Results for crystals that contain boron: density and mean nearest-neighbour distance

We calculated density and mean nearest-neighbour distance for 11 crystals that contain boron with MACE-MPA-0 in MACE 0.3.16, and the results are collected in the table below. Keep in mind that the mean atomic mass is taken from the formula rather than calculated.

| crystal | density (g/cm³) | mean nearest-neighbour distance (Å) | mean atomic mass (u) |
|---|---|---|---|
| LuRu3B2 (P6/mmm) | 10.53 | 2.32 | 83 |
| CoB (Pnma) | 7.46 | 1.97 | 35 |
| MnFe2NiB4 (Pm) | 7.10 | 1.95 | 34 |
| FeB (Cmcm) | 7.07 | 1.95 | 33 |
| YFeCoB2 (I-4m2) | 6.17 | 2.18 | 45 |
| Mn2SiB (Pmn2_1) | 6.10 | 2.09 | 37 |
| V3MnAl2B4 (Cm) | 5.09 | 2.04 | 30 |
| Ga3BAs4 (P3m1) | 5.05 | 2.35 | 65 |
| B2AsN (P3m1) | 4.56 | 1.73 | 28 |
| Al3B4PN6 (Imm2) | 3.29 | 1.72 | 17 |
| LaScB2S6 (R-3) | 3.00 | 2.00 | 40 |

For mean nearest-neighbour distance, the range runs from 1.72 Å for Al3B4PN6 up to 2.35 Å for Ga3BAs4. Sorting by mean atomic mass mostly sorts by mean nearest-neighbour distance as well: crystals with a higher mean atomic mass generally show a larger mean nearest-neighbour distance. The trend breaks for CoB and V3MnAl2B4. With 35 u against 30 u, the mean atomic mass of CoB is higher, while its mean nearest-neighbour distance of 1.97 Å is smaller than the 2.04 Å of V3MnAl2B4.

Keep in mind that these calculations cannot show whether all of these crystals can be made. Some of them exist only on paper.